For 13 films that contain magnesium I computed the density of states near the Fermi level and work function with PBE in CP2K. The table gives the results. Before these calculations, the structures were relaxed with PBEsol.

| crystal | crystal structure | film | DOS within 0.2 eV of the Fermi level (states/eV per atom) | work function (eV) |
|---|---|---|---|---|
| MgNi2Sn(110) | Heusler | 6.5 Å | 0.6 | 4.343 |
| La3Mg(111) | – | 12 Å, La at the surface | 1.3 | 3.111 |
| MgGa5Pt6(110) | – | 10 Å, Mg at the surface | 0.4 | 3.769 |
| Mg5Au2Rh3(110) | – | 11 Å, Au at the surface | 0.4 | 4.174 |
| MgPb(001) | Pmma | 21.4 Å | 0.4 | 3.990 |
| MgRh(110) | CsCl type | 13.1 Å | 0.8 | 4.261 |
| CaMg2(10-10) | P6_3/mmc | 10.8 Å | 0.8 | 3.061 |
| MgNi2P(100) | Pnma | 16.0 Å | 0.4 | 3.525 |
| MgPd3(111) | Cu3Au type | 4.5 Å | 1.0 | 4.564 |
| MgMn2AlGe2(001) | – | 12 Å, Mg at the surface | 0.4 | 3.735 |
| Mg3Sc(111) | – | 8 Å, Mg at the surface | 0.9 | 3.753 |
| MgZr3(111) | Cu3Au type | 5.1 Å | 1.5 | 4.086 |
| YMgRu(010) | Cmcm | 4.5 Å | 1.1 | 3.445 |

The work function ranges from 3.061 eV for CaMg2(10-10) to 4.564 eV for MgPd3(111). I find no clear link between the work function and the density of states near the Fermi level in this set. MgMn2AlGe2(001) and Mg3Sc(111) have nearly the same work function (3.735 eV and 3.753 eV) but clearly different densities of states near the Fermi level (0.4 states/eV per atom and 0.9 states/eV per atom).